# Calculated formation energy and mean nearest-neighbour distance of crystals that contain molybdenum

Calculated values of formation energy and mean nearest-neighbour distance are given below for 13 crystals that contain molybdenum. All were obtained with rev-vdW-DF2 in VASP 6.6.1.

| crystal | structure | formation energy (eV/atom) | mean nearest-neighbour distance (Å) |
|---|---|---|---|
| Zr2TiMoTe8 | P2/m | -0.6159 | 2.80 |
| PtMoSe4 | P-3m1 | -0.3385 | 2.55 |
| WMoBi2Br2 | P-6m2 | 0.2482 | 2.79 |
| VWMo2O8 | Pmm2 | -2.1374 | 2.01 |
| ReMo3Te8 | Imm2 | -0.1474 | 2.71 |
| Mo4Te2SeS5 | P3m1 | -0.7485 | 2.48 |
| Mo2TeSe3 | P3m1 | -0.5562 | 2.58 |
| PtMoTe4 | P-6m2 | -0.1282 | 2.73 |
| ReMo3Te3S5 | Pm | -0.5435 | 2.49 |
| W2Mo2TeSe3S4 | Pm | -0.7450 | 2.47 |
| WMoTe4 | P-3m1 | -0.1544 | 2.73 |
| Mo4Te5SeS2 | P3m1 | -0.4534 | 2.60 |
| WMo3O12 | Pm | -2.1145 | 1.78 |

The mean nearest-neighbour distance and the formation energy tend to rise together, with a larger mean nearest-neighbour distance usually accompanied by a higher formation energy. The tendency does not hold for Zr2TiMoTe8 compared with PtMoSe4. With mean nearest-neighbour distance values of 2.80 Å and 2.55 Å, their formation energies are -0.6159 eV/atom and -0.3385 eV/atom, so the formation energy of Zr2TiMoTe8 is lower. Values of the mean nearest-neighbour distance range from 1.78 Å for WMo3O12 to 2.80 Å for Zr2TiMoTe8.